## Computed basal-plane Drude plasma energy and density of some crystals of two elements

Here we compare 9 crystals of two elements by their basal-plane Drude plasma energy and density. The values are not measured but calculated, with r2SCAN in the unnamed code.

<table>
<tr><th>crystal</th><th>structure</th><th>basal-plane Drude plasma energy (eV)</th><th>density (g/cm³)</th></tr>
<tr><td>Cu3Pt</td><td>I4/mmm</td><td>6.408</td><td>12.785</td></tr>
<tr><td>In2Co</td><td>P4/mmm</td><td>5.628</td><td>8.332</td></tr>
<tr><td>Ga3Pt2</td><td>P-3m1</td><td>6.013</td><td>12.163</td></tr>
<tr><td>In3Ag2</td><td>P-3m1</td><td>7.384</td><td>8.126</td></tr>
<tr><td>NbMo</td><td>P4/nmm</td><td>8.117</td><td>9.388</td></tr>
<tr><td>TaW</td><td>P4/nmm</td><td>7.614</td><td>17.988</td></tr>
<tr><td>Hf2Cu</td><td>I4/mmm</td><td>3.726</td><td>12.559</td></tr>
<tr><td>AgPt</td><td>WC type</td><td>7.829</td><td>15.649</td></tr>
<tr><td>Ni4Mo</td><td>I4/m</td><td>2.946</td><td>9.698</td></tr>
</table>

Of all the crystals listed, TaW has the highest density (17.988 g/cm³) and In3Ag2 the lowest (8.126 g/cm³). There is no obvious connection here between basal-plane Drude plasma energy and density.